### Formation energy and density of states near the Fermi level for crystals that contain cobalt

The following values are calculated, not measured: formation energy and density of states near the Fermi level for 11 crystals that contain cobalt, obtained with r2SCAN in VASP 6.6.1. For clarity, the mean atomic mass is derived from the formula and is not a calculated result.

| crystal | structure | mean atomic mass (u) | formation energy (eV/atom) | DOS within 0.2 eV of the Fermi level (states/eV per atom) |
|---|---|---|---|---|
| CoNiPtSi3 | R3m | 66.16 | −0.3287 | 0.5 |
| Ti2CoRuSb2 | R3m | 83.21 | −0.5905 | 0.9 |
| CoNiPdSi6 | P3m1 | 43.62 | −0.3162 | 0.2 |
| CoNi2Si6 | P-3m1 | 38.31 | −0.4103 | 0.1 |
| CoCu2 | fluorite | 62.01 | 0.6005 | 0.4 |
| CoCu3 | P6_3/mmc | 62.39 | 0.1803 | 0.7 |
| Al4CoIr2 | R-3m | 78.76 | −0.8130 | 0.5 |
| Ta2Co | I4/mcm | 140.28 | −0.1842 | 0.8 |
| CoNi3SiGe3 | Pm | 60.12 | −0.2937 | 0.3 |
| Co2NiPtSi4 | Pm | 60.50 | −0.5287 | 0.2 |
| CoWSi | half-Heusler | 90.29 | −0.0181 | 1.4 |

- The highest density of states near the Fermi level in the table belongs to CoWSi (1.4 states/eV per atom), and the lowest to CoNi2Si6 (0.1 states/eV per atom).
- As a rule, though not without exceptions, a higher mean atomic mass goes together with a higher density of states near the Fermi level in this table.
- Compare Al4CoIr2 with CoCu3. The mean atomic mass is 78.76 u for Al4CoIr2 and 62.39 u for CoCu3, so it is higher for Al4CoIr2, yet the density of states near the Fermi level of Al4CoIr2, 0.5 states/eV per atom, is lower than the 0.7 states/eV per atom of CoCu3.
- Of the crystals listed, 5 contain nickel. Their mean density of states near the Fermi level is 0.3 states/eV per atom, while the others have a mean of 0.8 states/eV per atom.